**Computed data for crystals that contain aluminium: mean nearest-neighbour distance, degree of spin polarisation near the Fermi level and formation energy**

For 6 crystals that contain aluminium, the table gives the mean nearest-neighbour distance, degree of spin polarisation near the Fermi level and formation energy as calculated with PBE in VASP.

| crystal | structure | mean nearest-neighbour distance (Å) | degree of spin polarisation (%) | formation energy (eV/atom) |
|---|---|---|---|---|
| AlCoNiPt | Pmmm | 2.5936 | 69 | -0.467 |
| Al2CoB6 | R-3m | 1.9293 | 47 | -0.028 |
| Mn6AlGaC2 | P4/mmm | 2.0569 | 41 | -0.202 |
| Mn3Al3Ir2 | P-6m2 | 2.5020 | 30 | -0.377 |
| Mn2Al4NiHg | Pmmm | 2.6169 | 6 | -0.153 |
| TiAl4W | F222 | 2.6875 | 4 | -0.117 |

- Among these crystals, AlCoNiPt has the highest degree of spin polarisation near the Fermi level, at 69 %, and TiAl4W the lowest degree of spin polarisation near the Fermi level, at 4 %.
- As a tendency, a smaller mean nearest-neighbour distance is found together with a higher degree of spin polarisation near the Fermi level.
- AlCoNiPt runs against this tendency: its degree of spin polarisation near the Fermi level is higher than that of Mn6AlGaC2 (69 % vs. 41 %), but its mean nearest-neighbour distance is larger (2.5936 Å vs. 2.0569 Å).